Densities of states near the Fermi level of crystals that contain calcium

9 crystals that contain calcium were calculated with TPSS in VASP. The table gives their densities of states near the Fermi level. Geometry relaxation was done separately, with r2SCAN. The column of mean atomic mass was taken from the formulas, not computed.

| crystal | mean atomic mass (u) | DOS within 0.2 eV of the Fermi level (states/eV per atom) |
|---|---|---|
| SrCaZrVO6 (F-43m) | 37 | 0.31 |
| CaPd2As2 (I4/mmm) | 81 | 0.37 |
| CaZn2Sb2 (P-3m1) | 83 | 0.03 |
| Ca2VO4 (I4/mmm) | 28 | 0.30 |
| Ca2TaFeO6 (P4/mmm) | 41 | 0.28 |
| SrCaNb2O6 (P4/mmm) | 41 | 0.25 |
| Ca2NbSnO6 (I4/m) | 39 | 0.73 |
| CaZnGeSb2 (P-6m2) | 84 | 0.31 |
| CaAg (Cmcm) | 74 | 0.58 |

Density of states near the Fermi level and mean atomic mass look unrelated across these entries. The density of states near the Fermi level is highest for Ca2NbSnO6 at 0.73 states/eV per atom and lowest for CaZn2Sb2 at 0.03 states/eV per atom.